## A table of maximum atomic spin moment and density of states near the Fermi level for point defects in crystals that contain iron

For 11 point defects in crystals that contain iron, maximum atomic spin moment and density of states near the Fermi level were computed with Quantum ESPRESSO at the PBE level and are collected below.

| crystal | crystal structure | defect | max. spin moment of an atom (μB) | DOS within 0.4 eV of the Fermi level (states/eV per atom) |
|---|---|---|---|---|
| LaFeNi4 | P-6m2 | 12.5% Co | 2.7 | 1.2 |
| Fe2TeSe | P-6m2 | As-doped, cell of 32 atoms | 2.4 | 1.0 |
| V2MnFe | P4/mmm | Fe-on-Mn antisite, cell of 32 atoms | 1.1 | 1.0 |
| FePd3 | Cu3Au type | Ga-doped, cell of 32 atoms | 3.4 | 1.0 |
| Mn2FeIr | Heusler | Ir-on-Fe antisite, cell of 32 atoms | 2.7 | 0.9 |
| FeNiN | P4/mmm | Ni vacancy, cell of 23 atoms | 2.2 | 0.9 |
| Fe | I4/mmm | 12.5% Ni, +3% biaxial strain in the (001) plane | 2.7 | 0.9 |
| Fe3N | P6_322 | C-doped, cell of 24 atoms | 2.0 | 0.8 |
| NaFeAs | P4/nmm | Na vacancy, cell of 23 atoms | 0.3 | 0.7 |
| SrFeO2 | P4/mmm | 25% P | 2.4 | 0.5 |
| GeFe2O4 | spinel | Fe-on-Ge antisite, cell of 28 atoms | 3.5 | 0.5 |

Across the set, maximum atomic spin moment spans 0.3 μB (the Na vacancy in NaFeAs) to 3.5 μB (the Fe-on-Ge antisite in GeFe2O4). No clear relation between maximum atomic spin moment and density of states near the Fermi level is apparent in this table.